### Maximum shift of a host atom and maximum gap near the Fermi level of point defects in crystals that contain tin

Using the unnamed code with PBEsol, I obtained maximum shift of a host atom and maximum gap near the Fermi level for 9 point defects in crystals that contain tin. These are listed in the table.

```
crystal    crystal structure                                      defect  max. shift of a host atom (Å)  max. gap near the Fermi level (eV)
Mg2SiSnN4                 Pc           Mg interstitial, cell of 33 atoms                           1.78                               1.049
SnSiO4                    P2   O vacancy (site 4 of 6), cell of 35 atoms                           1.73                               2.289
Sn2SeS3                    –         Se vacancy, sheet, cell of 35 atoms                           0.58                               0.633
SiGeSn2O8                 P2         Sn-on-Ge antisite, cell of 48 atoms                           0.16                               2.143
Si2GeSnO8                 C2         Ge-on-Si antisite, cell of 24 atoms                           0.15                               3.208
HfSnO4                    Cm   O vacancy (site 2 of 8), cell of 35 atoms                           0.14                               2.378
Sn3N4                   P31c   N vacancy (site 3 of 4), cell of 27 atoms                           0.11                               0.952
Cd6SnO8                Fm-3m           Sn interstitial, cell of 31 atoms                           0.10                               0.415
Ba2ZrSnO6             P4/mmm  O vacancy (next to 2 Zr), cell of 29 atoms                           0.06                               2.874
```

The largest value of maximum shift of a host atom in this set, 1.78 Å, is that of the Mg interstitial in Mg2SiSnN4. The smallest, 0.06 Å, is that of the O vacancy in Ba2ZrSnO6. Comparing the maximum shift of a host atom with the maximum gap near the Fermi level, I find no consistent pattern. The 4 crystals that contain silicon have a mean maximum shift of a host atom of 0.95 Å. The others have a mean of 0.20 Å.